### Drude plasma energy, density of states near the Fermi level, Fermi velocity and lattice parameter a of crystals with the fcc structure

None of the values below were measured. The Drude plasma energy, density of states near the Fermi level, Fermi velocity and lattice parameter a of these 6 crystals with the fcc structure were calculated with PBE+D3(BJ) in VASP 6.6.1.

| crystal | Drude plasma energy (eV) | DOS within 0.2 eV of the Fermi level (states/eV per atom) | mean Fermi velocity (×10⁵ m/s) | a (Å) |
|---|---|---|---|---|
| Sn | 11.11 | 0.532 | 15.03 | 4.75 |
| Al | 12.36 | 0.392 | 14.26 | 3.98 |
| Ag | 9.20 | 0.264 | 14.19 | 4.07 |
| Cu | 9.14 | 0.295 | 11.04 | 3.57 |
| Tl | 8.94 | 0.601 | 10.62 | 4.89 |
| Ca | 4.03 | 1.271 | 3.58 | 5.44 |

Ca tops the list for lattice parameter a with 5.44 Å, while Cu comes last with 3.57 Å. As a rule, density of states near the Fermi level and lattice parameter a rise together in this table. The tendency has exceptions, among them Al and Ag. Although the density of states near the Fermi level of Al is higher, at 0.392 states/eV per atom against 0.264 states/eV per atom, its lattice parameter a is smaller: 3.98 Å against 4.07 Å.